## The formation energy and mean nearest-neighbour distance of crystals that contain cadmium from calculation

Using GPAW and PBE, we determined the formation energy and mean nearest-neighbour distance of 6 crystals that contain cadmium. The table summarizes these results.

```
crystal              formation energy (eV/atom)  mean nearest-neighbour distance (Å)
CdCuAg (Cmcm)                             0.042                               2.7051
SrCdGe (P-6m2)                           −0.434                               2.9464
ZnCd3Te4 (Cm)                            −0.451                               2.7742
Li4Zn3CdAs4 (P-43m)                      −0.503                               2.5985
Zn3CdSe4 (Amm2)                          −0.675                               2.5052
ScZnCdCuS4 (I-4)                         −0.941                               2.3902
```

Crystals with a higher formation energy mostly showed a larger mean nearest-neighbour distance as well. The comparison of CdCuAg with SrCdGe ran counter to this: a formation energy of 0.042 eV/atom against −0.434 eV/atom came with a mean nearest-neighbour distance of 2.7051 Å against 2.9464 Å, so the mean nearest-neighbour distance of CdCuAg was smaller. The extremes of the formation energy were 0.042 eV/atom for CdCuAg and −0.941 eV/atom for ScZnCdCuS4.